**Table of formation energy, density and volume per atom for crystals that contain carbon**

The table lists the formation energy, density and volume per atom of 11 crystals that contain carbon. I calculated all values with r2SCAN in the unnamed plane-wave code.

```
crystal,formation energy (eV/atom),density (g/cm³),volume per atom (Å³)
Li2SeC2SN2 (P1),-0.3875,1.7,21.8
Zr2Si4Ge5C (P3m1),0.3132,4.8,19.2
ScNbInC (P6_3mc),-0.6939,6.5,16.8
Zr8Mo4CN3 (P-3m1),-0.6123,7.5,16.1
Zr2Nb4C3 (P-3m1),-0.6207,7.3,15.0
HfTi3Al2C2 (P3m1),-0.7957,5.7,14.6
AuPd5C2 (C2),0.2448,11.5,13.5
Zr2CN (P-6m2),-1.3703,6.9,12.6
Ru4C (Pm-3m),0.4182,11.0,12.6
Sc2Ni3Ru3C2 (P-4m2),-0.3169,8.0,12.4
Nb4CN3 (P3m1),-0.9934,8.0,11.1
```

The highest density in the table belongs to AuPd5C2 (11.5 g/cm³), the lowest to Li2SeC2SN2 (1.7 g/cm³). Crystals with a larger volume per atom mostly have a lower density. Against this trend, AuPd5C2 has a density of 11.5 g/cm³, which is higher than the 8.0 g/cm³ of Sc2Ni3Ru3C2, although its volume per atom of 13.5 Å³ is larger than the 12.4 Å³ of Sc2Ni3Ru3C2. I find AuPd5C2 to be denser than Sc2Ni3Ru3C2 although each of its atoms takes up more room. Its heavier atoms account for this: the mean atomic mass is 94.14 u for AuPd5C2 and 59.32 u for Sc2Ni3Ru3C2. Another exception concerns Zr8Mo4CN3 and HfTi3Al2C2: Zr8Mo4CN3 has the larger volume per atom (16.1 Å³ against 14.6 Å³), yet its density of 7.5 g/cm³ is higher than the 5.7 g/cm³ of HfTi3Al2C2. Heavier atoms make Zr8Mo4CN3 the denser crystal. With 72.98 u on average against 50.01 u for HfTi3Al2C2, the mass outweighs the larger volume per atom of Zr8Mo4CN3, since density is mean atomic mass divided by volume per atom.